For 7 bromine vacancies in crystals that contain bromine, the maximum atomic spin moment and maximum shift of a host atom were calculated with PBEsol. The calculations were done in the unnamed code. The table shows the results.

| crystal | crystal structure | defect | max. spin moment of an atom (μB) | max. shift of a host atom (Å) |
|---|---|---|---|---|
| Li6PBrO5 | F-43m | Br vacancy, cell of 51 atoms | 0.007 | 0.005 |
| Cs2YAgBr6 | Fm-3m | Br vacancy, cell of 29 atoms | 0.225 | 1.574 |
| CsVBr3 | P6_3/mmc | Br vacancy, cell of 29 atoms | 2.624 | 0.100 |
| CsCaBr3 | P6_3/mmc | Br vacancy, cell of 29 atoms | 0.069 | 0.306 |
| K4Br3Cl | Im-3m | Br vacancy, cell of 31 atoms | 0.016 | 0.035 |
| K4BrCl3 | R-3m | Br vacancy, +1% biaxial strain in the (0001) plane, cell of 31 atoms | 0.015 | 0.005 |
| Cs3RbI2Br2 | R-3m | Br vacancy, cell of 31 atoms | 0.017 | 0.062 |

The maximum shift of a host atom and the maximum atomic spin moment seem to rise together. There may be exceptions to this. The trend does not hold for the Br vacancy in Cs2YAgBr6 and the Br vacancy in CsVBr3. The Br vacancy in Cs2YAgBr6 has a maximum shift of a host atom of 1.574 Å, while the Br vacancy in CsVBr3 has 0.100 Å. However, the Br vacancy in Cs2YAgBr6 has a maximum atomic spin moment of 0.225 μB, which is smaller than the 2.624 μB of the Br vacancy in CsVBr3.